For 9 crystals that contain rhodium, the density of states near the Fermi level, Fermi velocity and density were calculated with r2SCAN using VASP 6.6.1, and the results are collected in the table below.

| crystal | DOS within 0.2 eV of the Fermi level (states/eV per atom) | mean Fermi velocity (×10⁵ m/s) | density (g/cm³) |
|---|---|---|---|
| RhGe (wurtzite) | 0.5 | 6.810 | 7.14 |
| LiIn2Rh (Heusler) | 0.4 | 9.477 | 8.31 |
| MnRh (CsCl type) | 0.8 | 4.005 | 9.47 |
| RhTe (NiAs type) | 0.6 | 4.955 | 9.58 |
| NbRh (Pmma) | 0.9 | 4.212 | 10.33 |
| TiRh3 (Cu3Au type) | 0.8 | 4.317 | 10.58 |
| CuRh (Cmmm) | 1.2 | 3.656 | 10.60 |
| VRh3 (Cu3Au type) | 0.6 | 5.100 | 11.07 |
| NiRh3 (P-6m2) | 1.8 | 2.868 | 11.65 |

The density of states near the Fermi level and the density broadly move together. A crystal with a higher density of states near the Fermi level will usually have a higher density, though not always. Compare NbRh with VRh3: NbRh has the higher density of states near the Fermi level (0.9 states/eV per atom against 0.6 states/eV per atom) but the lower density (10.33 g/cm³ against 11.07 g/cm³). The highest density here is that of NiRh3, 11.65 g/cm³, and the lowest is found for RhGe, 7.14 g/cm³.